### Lattice parameter c, mean nearest-neighbour distance, band gap and density in crystals of space group Cmce

What follows is a table of 7 crystals of space group Cmce. For each, the lattice parameter c, mean nearest-neighbour distance, band gap and density come from calculations with PBE, carried out in CP2K.

| crystal | c (Å) | mean nearest-neighbour distance (Å) | band gap (eV) | density (g/cm³) |
|---|---|---|---|---|
| Bi | 6.69 | 3.350 | 0.0 | 10.5 |
| SnBi | 6.63 | 3.248 | 0.0 | 8.8 |
| CoSi2 | 5.38 | 2.347 | 0.0 | 5.1 |
| La2PdO4 | 4.85 | 2.254 | 0.4 | 6.9 |
| La2ZnO4 | 5.78 | 2.192 | 2.1 | 6.6 |
| La2CuO4 | 5.62 | 2.171 | 0.0 | 6.8 |
| BaSiN2 | 7.67 | 2.023 | 2.8 | 5.1 |

Crystals with a larger mean nearest-neighbour distance tend to have a higher density as well. One exception is CoSi2. Its mean nearest-neighbour distance of 2.347 Å is larger than the 2.171 Å of La2CuO4, but its density, at 5.1 g/cm³, is lower than that of La2CuO4, at 6.8 g/cm³.